### Films with (10-10) faces: density of states near the Fermi level and work function

For 10 films with (10-10) faces, the density of states near the Fermi level and work function were calculated with WC using SIESTA. The results are collected in the following table. All calculations start from geometries relaxed with PBE.

| crystal | crystal structure | film | DOS within 0.2 eV of the Fermi level (states/eV per atom) | work function (eV) |
|---|---|---|---|---|
| CoSn(10-10) | P6/mmm | 6.1 Å | 1.22 | 4.14 |
| Zr2HfN3(10-10) | P-3m1 | 11.2 Å | 0.36 | 3.33 |
| Ni2Ge3(10-10) | P-3m1 | 3.5 Å | 0.84 | 4.56 |
| ZrHf2C3(10-10) | P-3m1 | 11.4 Å | 0.48 | 3.53 |
| MnNiTe2(10-10) | P-3m1 | 7.0 Å | 0.65 | 4.61 |
| PdTe2(10-10) | CdI2 type | 17.7 Å | 0.46 | 4.72 |
| PtSb(10-10) | NiAs type | 11.0 Å | 0.47 | 4.50 |
| ZrN(10-10) | NiAs type | 5.5 Å | 0.38 | 2.72 |
| Na2AgSn(10-10) | P6_3/mmc | 8.4 Å | 0.73 | 2.77 |
| Mg2Zn(10-10) | P-62m | 4.6 Å | 0.56 | 3.13 |

No clear relation between the work function and the density of states near the Fermi level is apparent in this table. Although the work function is almost identical for Ni2Ge3(10-10) and PtSb(10-10), at 4.56 eV and 4.50 eV, their density of states near the Fermi level differs markedly: 0.84 states/eV per atom against 0.47 states/eV per atom. Averaged over the 3 crystals that contain zirconium, the density of states near the Fermi level is 0.41 states/eV per atom. For the others the average is 0.70 states/eV per atom.